Calculated band gap, formation energy, density and mean nearest-neighbour distance for crystals of space group Cmm2

Here are 6 crystals of space group Cmm2 with their band gap, formation energy, density and mean nearest-neighbour distance, calculated with r2SCAN using VASP.

```
crystal     band gap (eV)  formation energy (eV/atom)  density (g/cm³)  mean nearest-neighbour distance (Å)
NbSi3Ge2C2          0.000                       0.266            4.618                                2.044
Al7CoCu4            0.000                      -0.103            5.048                                2.404
Hf2NbIrO8           0.829                      -2.909            8.936                                2.012
V2WMoSi8            0.000                      -0.388            6.444                                2.555
Hf2VIrO8            0.224                      -2.783            8.886                                1.943
Hf2TaIrO8           1.106                      -2.957            9.944                                2.015
```

On the whole, the density rises with the band gap in this table. The 3 crystals that contain oxygen have a mean band gap of 0.720 eV, and the others one of 0.000 eV. In the series Hf2VIrO8 0.224 eV, Hf2NbIrO8 0.829 eV, Hf2TaIrO8 1.106 eV, only one element changes, moving down its group, and the band gap goes up every time.